**Values of maximum zone-centre phonon frequency without LO shift, minimum optical phonon frequency and volume per atom for crystals that contain silicon**

Below are 9 crystals that contain silicon. Their maximum zone-centre phonon frequency without LO shift, minimum optical phonon frequency and volume per atom come from calculations with LDA, run in VASP 6.6.1. The mean atomic mass is not a calculated result. It follows directly from the formula of each crystal.

| crystal | max. phonon at Γ, no LO shift (cm⁻¹) | mean atomic mass (u) | min. optical phonon at Γ (cm⁻¹) | volume per atom (Å³) |
|---|---|---|---|---|
| CoNiSiSn (P4mm) | 352.38 | 66 | 124.6 | 13.25 |
| TiSi3Ge4 (P-43m) | 367.61 | 53 | 66.8 | 21.76 |
| SiGe3 (Cmcm) | 396.77 | 61 | 58.2 | 21.81 |
| Si3Ge4Sn (Pmm2) | 404.04 | 62 | 55.9 | 22.64 |
| Si3Ge5 (P-43m) | 404.17 | 56 | 82.9 | 21.46 |
| WSi2 (P6_422) | 421.34 | 80 | 156.7 | 13.19 |
| NiRuSi2 (P2_1) | 446.27 | 54 | 144.4 | 11.79 |
| CrSi2 (P6_222) | 486.02 | 36 | 209.9 | 11.45 |
| TiSi2C3 (I-4m2) | 831.72 | 23 | 211.9 | 11.02 |

The volume per atom and the minimum optical phonon frequency tend to move in opposite directions. A crystal with a larger volume per atom usually has a lower minimum optical phonon frequency. Not every pair fits. Compare WSi2 (volume per atom 13.19 Å³, minimum optical phonon frequency 156.7 cm⁻¹) with NiRuSi2 (volume per atom 11.79 Å³, minimum optical phonon frequency 144.4 cm⁻¹). The volume per atom is larger for WSi2, and yet the minimum optical phonon frequency is higher. The minimum optical phonon frequency is highest for TiSi2C3 (211.9 cm⁻¹) and lowest for Si3Ge4Sn (55.9 cm⁻¹).